## Table of change in volume per atom, distance to the site's neighbours and substitution energy for point defects in crystals that contain selenium

This table holds calculated values of the change in volume per atom, distance to the site's neighbours and substitution energy for 9 point defects in crystals that contain selenium. All calculations used MACE-MPA-0 and were run in MACE.

| crystal | crystal structure | defect | change in volume (%) | mean distance to neighbours (Å) | substitution energy (eV) |
|---|---|---|---|---|---|
| Cu2ZnSnSe4 | I-42m | Br-doped, cell of 32 atoms | 1.3 | 2.750 | 0.101 |
| CaCu2SnSe4 | I-4 | Zn-doped, cell of 32 atoms | 1.1 | 2.533 | -0.645 |
| Cd3Hg2Se2S3 | R3m | I-doped, cell of 40 atoms | 2.3 | 3.036 | 0.411 |
| Mg2SeS | R3m | In-doped, cell of 28 atoms | -0.1 | 2.625 | 2.166 |
| InCuSe2 | I-42d | Rh-doped, cell of 32 atoms | 0.4 | 2.487 | 1.111 |
| Pd3PtTe4Se4 | P3m1 | S-doped, cell of 36 atoms | -0.6 | 2.494 | 0.287 |
| La4Se3S | Pm-3m | I-doped, cell of 32 atoms | 2.0 | 3.281 | 1.928 |
| Mg3TeSeS | P3m1 | Al-doped, cell of 24 atoms | -2.0 | 2.436 | 1.747 |
| ZrSe | NiAs type | Hf-doped, cell of 36 atoms | -0.2 | 2.736 | 0.420 |

Of all entries, I-doped Cd3Hg2Se2S3 has the largest change in volume per atom (2.3 %), while Al-doped Mg3TeSeS has the smallest (-2.0 %). As a rule, the distance to the site's neighbours tends to be larger where the change in volume per atom is larger. An example that does not fit is Zn-doped CaCu2SnSe4, whose change in volume per atom (1.1 %) is larger than that of Hf-doped ZrSe (-0.2 %), although its distance to the site's neighbours (2.533 Å) is smaller than that of Hf-doped ZrSe (2.736 Å).

Keep in mind that these are neutral defects, and that their energies assume atoms are exchanged with the pure elements.